Crystals of space group P3m1: calculated mean nearest-neighbour distances

The table below lists the mean nearest-neighbour distances of 10 crystals of space group P3m1, calculated at the PBEsol level with the unnamed code. The mean atomic mass is not a calculated result but follows directly from the chemical formula.

\begin{tabular}{lrr}
\hline
crystal & mean atomic mass (u) & mean nearest-neighbour distance (Å) \\
\hline
HfMnN2 & 65.36 & 1.9175 \\
MoGeC2 & 48.15 & 1.9765 \\
Zn2SnO3 & 49.58 & 2.0169 \\
YTlAgAuO4 & 82.77 & 2.0837 \\
NbCrW2N4 & 71.08 & 2.1198 \\
Ta2W2CN3 & 97.95 & 2.1813 \\
LiCrSO & 26.75 & 2.1925 \\
Li2TaNbN2Cl2 & 48.33 & 2.2264 \\
Zn5PbTe3Se3 & 96.15 & 2.5516 \\
Li3Ag3SbAs & 67.64 & 2.6370 \\
\hline
\end{tabular}

The mean nearest-neighbour distance is largest for Li3Ag3SbAs (2.6370 Å) and smallest for HfMnN2 (1.9175 Å). Within this table, the mean atomic mass and the mean nearest-neighbour distance show no clear relation to each other.